Crystals that contain carbon, calculated density of states near the Fermi level and mean nearest-neighbour distance

The following values of density of states near the Fermi level and mean nearest-neighbour distance were calculated for 10 crystals that contain carbon with PBEsol, using SIESTA.

```
crystal      structure  DOS within 0.2 eV of the Fermi level (states/eV per atom)  mean nearest-neighbour distance (Å)
Ga2CO            P-6m2                                                      0.097                                2.024
HfTa3WC5          Imm2                                                      0.326                                2.211
Zr2HfMoC2N2         Cm                                                      0.511                                2.233
Cr3CN2            Immm                                                      0.772                                1.997
Hf4C3N           Pm-3m                                                      0.172                                2.295
TaW2MoC4          Pmm2                                                      0.356                                2.182
Nb4VC2N3         P-6m2                                                      0.487                                2.186
VSiC2           P6_3mc                                                      0.474                                1.911
TiWSiC             R3m                                                      0.751                                2.239
Hf3MoC4          Pm-3m                                                      0.347                                2.267
```

No consistent relation between the mean nearest-neighbour distance and the density of states near the Fermi level is apparent here.